Computed formation energy, volume per atom and maximum atomic spin moment: crystals of space group P4/mmm that contain iron

We calculated the formation energy, volume per atom and maximum atomic spin moment for 7 crystals of space group P4/mmm that contain iron and collected the results in the table below. The method was PBE, and the program was VASP.

| crystal | formation energy (eV/atom) | volume per atom (Å³) | max. spin moment of an atom (μB) |
|---|---|---|---|
| Sr2NbFeO6 | −2.54 | 12.79 | 3.30 |
| Fe9NiPt2 | −0.04 | 12.61 | 2.84 |
| Fe2Co2N | −0.02 | 10.55 | 2.37 |
| GaFe6Pt | −0.09 | 12.49 | 2.56 |
| La2Ga8Fe | −0.40 | 20.39 | 1.41 |
| Fe3CoNi2 | −0.02 | 11.31 | 2.67 |
| Al3Fe2Ru2C2 | −0.06 | 11.01 | 0.69 |

As a rule, a larger volume per atom went along with a lower formation energy in this table. The rule was a tendency, and it had exceptions. The trend breaks for Fe9NiPt2 and GaFe6Pt. Although the volume per atom of Fe9NiPt2 is larger (12.61 Å³, compared with 12.49 Å³ for GaFe6Pt), the formation energy of Fe9NiPt2 is higher (−0.04 eV/atom, compared with −0.09 eV/atom). The volume per atom was largest for La2Ga8Fe at 20.39 Å³ and smallest for Fe2Co2N at 10.55 Å³.

With PBE, volumes usually come out slightly larger than measured, and densities therefore slightly too low.